For 10 crystals that contain arsenic, the volume per atom and maximum zone-centre phonon frequency without LO shift were calculated with vdW-DF-C09 using SIESTA, and the results are gathered in the following table. Unlike the other columns, the mean atomic mass is not calculated but simply follows from the formula of each crystal.

```
crystal,structure,volume per atom (Å³),mean atomic mass (u),"max. phonon at Γ, no LO shift (cm⁻¹)"
AlIn3As4,P-43m,27.30,84,329
Ga3AlAs4,P-43m,23.38,67,356
GaIn2As2P,Imm2,25.90,80,316
AlBAsN,P-6m2,15.11,32,945
Na4AsBr,I4/mmm,28.10,41,229
Ca3SbAs,Pm-3m,31.71,63,319
InAs,zinc blende,28.70,95,218
PdAs2,I4/mmm,17.79,85,160
LiAsBr4,R-3m,24.22,67,272
GaAs,zinc blende,23.26,72,268
```

Of all the crystals listed, Ca3SbAs shows the largest volume per atom (31.71 Å³), while the smallest volume per atom belongs to AlBAsN (15.11 Å³). The maximum zone-centre phonon frequency without LO shift offers little guidance as to the volume per atom here, since the two show no clear connection across the table.